Results on Fermi velocity and density for crystals that contain mercury

This report covers 9 crystals that contain mercury. Their Fermi velocity and density were obtained from LDA calculations carried out in Quantum ESPRESSO 7.5 and are given in the following table.

```
crystal,mean Fermi velocity (×10⁵ m/s),density (g/cm³)
YHg (CsCl type),3.139,10.096
ZrHg3 (Cu3Au type),4.014,14.267
NiHg (CsCl type),5.922,15.069
BaHg (CsCl type),6.997,8.607
HgTe (NiAs type),7.695,10.184
HgPd (P4/mmm),9.898,15.446
CuHg3 (Fm-3m),10.718,15.026
CuHg3 (Cu3Au type),11.210,15.098
AuHg (NiAs type),11.619,15.467
```

The table shows a tendency for density and Fermi velocity to increase together, though not without exceptions. One departure from the trend concerns ZrHg3 and BaHg. With a density of 14.267 g/cm³, ZrHg3 lies above BaHg at 8.607 g/cm³, but its Fermi velocity, 4.014 ×10⁵ m/s, is lower than that of BaHg, 6.997 ×10⁵ m/s. The highest Fermi velocity in the table belongs to AuHg (11.619 ×10⁵ m/s), the lowest to YHg (3.139 ×10⁵ m/s). LDA usually gives volumes slightly smaller than measured, and consequently densities that are slightly too high.